Shear modulus, band gap and formation energy in a set of crystals of space group Pm

The table lists the shear modulus, band gap and formation energy of 7 crystals of space group Pm, calculated with PBE in VASP. These calculations do not show whether all of these crystals can be made, and some of them exist only on paper.

```
crystal,shear modulus (GPa),band gap (eV),formation energy (eV/atom)
La2YScO6,32.0,3.481,-3.455
RbNaH2O2,5.8,2.514,-1.272
BaTiSO2,28.7,1.730,-2.524
MgZnCdHgSe4,17.2,0.532,-0.683
Si4GeSnC2,76.6,0.238,0.322
NbW2Mo,115.0,0.000,-0.065
Pt3IrSi4,79.2,0.000,-0.706
```

Crystals with a larger band gap mostly have a lower shear modulus. Compared with MgZnCdHgSe4, La2YScO6 has a larger band gap (3.481 eV against 0.532 eV) but a higher shear modulus (32.0 GPa against 17.2 GPa), which runs against the trend. Grouping the crystals shows that the 3 which contain oxygen reach a mean shear modulus of 22.2 GPa, against 72.0 GPa for the others.